### Point defects in crystals that contain selenium: calculated change in volume per atom and distance to the site's neighbours

For 11 point defects in crystals that contain selenium, the change in volume per atom and distance to the site's neighbours listed in the table are results of calculations carried out with the unnamed plane-wave code at the r2SCAN+D3(BJ) level.

<table>
<tr><th>crystal</th><th>crystal structure</th><th>defect</th><th>change in volume (%)</th><th>mean distance to neighbours (Å)</th></tr>
<tr><td>WMoSe4</td><td>P-6m2</td><td>As-doped, cell of 24 atoms</td><td>-0.792</td><td>2.5158</td></tr>
<tr><td>Zn4BeTe2Se3</td><td>Imm2</td><td>Al-doped, cell of 30 atoms</td><td>1.195</td><td>2.5509</td></tr>
<tr><td>ZrSnSe2S2</td><td>P3m1</td><td>Nb-doped, cell of 24 atoms</td><td>-0.229</td><td>2.5625</td></tr>
<tr><td>TiMo3Te2Se6</td><td>Imm2</td><td>Br-doped, cell of 24 atoms</td><td>-0.886</td><td>2.5850</td></tr>
<tr><td>Ga4Te3Se</td><td>P-3m1</td><td>Sb-doped, cell of 48 atoms</td><td>-0.901</td><td>2.5874</td></tr>
<tr><td>InBi3Se6</td><td>Cm</td><td>Ge-doped, cell of 30 atoms</td><td>-1.483</td><td>2.8527</td></tr>
<tr><td>WMoTe2Se2</td><td>P3m1</td><td>Sb-doped, cell of 24 atoms</td><td>3.479</td><td>2.8542</td></tr>
<tr><td>Bi4Se3</td><td>R-3m</td><td>Ge-doped, cell of 28 atoms</td><td>-1.511</td><td>2.9322</td></tr>
<tr><td>ZrSe3</td><td>P2_1/m</td><td>8.33% Bi</td><td>-0.665</td><td>3.0363</td></tr>
<tr><td>Bi2Se3</td><td>R-3m</td><td>Sr-doped, cell of 35 atoms</td><td>0.026</td><td>3.0682</td></tr>
<tr><td>Bi3SbTe3Se3</td><td>Cm</td><td>Pb-doped, cell of 30 atoms</td><td>-0.816</td><td>3.1310</td></tr>
</table>

No consistent connection between the change in volume per atom and the distance to the site's neighbours emerges from these data. As-doped WMoSe4 has the smallest distance to the site's neighbours in the table, 2.5158 Å, whereas that of Pb-doped Bi3SbTe3Se3, 3.1310 Å, is the largest.